**Density, formation energy and mean nearest-neighbour distance for a set of crystals that contain copper**

Below are calculated values of the density, formation energy and mean nearest-neighbour distance for 12 crystals that contain copper. The method is PBEsol, and the program is GPAW.

| crystal | density (g/cm³) | formation energy (eV/atom) | mean nearest-neighbour distance (Å) |
|---|---|---|---|
| CuInS2 (P-4m2) | 4.8 | -0.5231 | 2.3386 |
| In2CuCl3 (P-3m1) | 4.9 | -0.5812 | 2.7607 |
| NiCuSe2S2 (P2/m) | 5.7 | -0.2172 | 2.2885 |
| Cu3AsSe4 (P-43m) | 5.7 | -0.1237 | 2.3810 |
| Zn4CuAs3 (P-6m2) | 6.5 | 0.1167 | 2.5870 |
| CuSe2 (Pa-3) | 6.6 | -0.1125 | 2.4181 |
| CuBiTeSe (R3m) | 6.6 | -0.0047 | 2.5924 |
| Al5Ni2Cu2Ir (Cm) | 7.0 | -0.4872 | 2.4470 |
| Ga6CoCu (P-6m2) | 7.3 | -0.0429 | 2.5076 |
| Cu2SnSb (Cmmm) | 8.3 | 0.2255 | 2.8952 |
| GaCu6Ge (Pmm2) | 8.9 | -0.0857 | 2.5688 |
| InCuAg (P3m1) | 9.3 | 0.1346 | 2.6885 |

The table shows a link between the two properties. A higher density mostly comes with a higher formation energy. Al5Ni2Cu2Ir and Zn4CuAs3 go against this tendency. The density of Al5Ni2Cu2Ir is higher, 7.0 g/cm³ against 6.5 g/cm³. Yet its formation energy is lower, -0.4872 eV/atom against 0.1167 eV/atom.